The data set covers 7 crystals that contain lanthanum. For each of them the volume per atom and density were calculated in the unnamed code with PBEsol+D4, and the results are listed in the table.

<table>
<tr><th>crystal</th><th>structure</th><th>volume per atom (Å³)</th><th>density (g/cm³)</th></tr>
<tr><td>LaBi</td><td>rock salt</td><td>34.61</td><td>8.346</td></tr>
<tr><td>LaSe</td><td>CsCl type</td><td>23.80</td><td>7.601</td></tr>
<tr><td>LaTe</td><td>rock salt</td><td>32.03</td><td>6.908</td></tr>
<tr><td>La2O3</td><td>P-3m1</td><td>15.74</td><td>6.875</td></tr>
<tr><td>LaSe</td><td>rock salt</td><td>26.84</td><td>6.740</td></tr>
<tr><td>LaSb</td><td>rock salt</td><td>32.97</td><td>6.564</td></tr>
<tr><td>LaP</td><td>rock salt</td><td>26.28</td><td>5.367</td></tr>
</table>

Among the crystals listed, the highest density belongs to LaBi (8.346 g/cm³) and the lowest density to LaP (5.367 g/cm³). The volumes per atom do not follow the densities in any clear way across this set.

A crystal's density is its mean atomic mass over its volume per atom. Expressed in u and Å³, this ratio becomes a density in g/cm³ once it is multiplied by 1.6605. A close match in density does not imply a close match in volume per atom, as the comparison of LaTe and La2O3 shows: their densities are 6.908 g/cm³ and 6.875 g/cm³, their volumes per atom 32.03 Å³ and 15.74 Å³.